For 12 crystals that contain vanadium, the net spin moment per atom and density of states near the Fermi level were calculated with PBEsol in CP2K 2026.2. The values are given below. The crystal structures had been relaxed beforehand with PBE.

| crystal | structure | net moment per atom (μB) | DOS within 0.2 eV of the Fermi level (states/eV per atom) |
|---|---|---|---|
| ZrHf2V | Imm2 | 0.44 | 1.4 |
| VO2 | rutile | 0.33 | 0.5 |
| VO2 | I4_1/amd | 0.33 | 0.7 |
| TaVO4 | Cmmm | 0.33 | 0.5 |
| YScV2O6 | P-3m1 | 0.33 | 0.3 |
| Ca2VMnO6 | P4/mmm | 0.28 | 0.2 |
| HfV2O6 | P-3m1 | 0.22 | 0.6 |
| LaV2AgO6 | P4/mmm | 0.18 | 0.3 |
| TiVO4 | Cmmm | 0.17 | 0.5 |
| HfVH3 | Cmcm | 0.13 | 0.5 |
| ZrVH3 | Cmcm | 0.12 | 0.5 |
| Hf2Ti2VSi3 | Pm | 0.07 | 0.7 |

The net spin moment per atom of ZrHf2V, 0.44 μB, is the largest net spin moment per atom in the table. At the other end stands Hf2Ti2VSi3 with 0.07 μB. No tendency linking the net spin moment per atom to the density of states near the Fermi level can be made out from these values. These results do not establish that every crystal listed can be made. Some have been described only on paper.